### Comparing work function and surface energy in films with (11-20) faces

This table collects calculated values for 12 films with (11-20) faces. The properties shown are work function and surface energy, and every value comes from r2SCAN calculations in VASP.

| crystal | crystal structure | film | work function (eV) | surface energy (J/m²) |
|---|---|---|---|---|
| NiBi(11-20) | NiAs type | 4.1 Å | 3.95 | 0.566 |
| TiSe(11-20) | NiAs type | 10.1 Å | 3.84 | 0.962 |
| ThCd2(11-20) | P6/mmm | 5.0 Å | 3.89 | 0.977 |
| Ag(11-20) | R-3m | 5.7 Å | 4.11 | 1.075 |
| Lu(11-20) | hcp | 8.6 Å | 3.18 | 1.232 |
| Zr2TaSiC4(11-20) | P3m1 | 8.5 Å | 3.19 | 1.550 |
| Si5C3(11-20) | P3m1 | 4.8 Å | 4.66 | 1.605 |
| PtRu(11-20) | WC type | 6.9 Å | 5.01 | 2.465 |
| ScInN2(11-20) | R-3m | 4.9 Å | 3.93 | 2.472 |
| Ta2N(11-20) | P-31m | 5.3 Å | 3.92 | 3.297 |
| Zr2Ti2C3N(11-20) | R-3m | 4.7 Å | 3.57 | 3.372 |
| Hf2CN(11-20) | R-3m | 6.4 Å | 3.34 | 3.428 |

Sorting the crystals by work function does not bring any order into the surface energy. In this table, the two properties are not clearly related. Of all the crystals in the table, PtRu(11-20) has the largest work function, at 5.01 eV, and Lu(11-20) has the smallest work function, at 3.18 eV.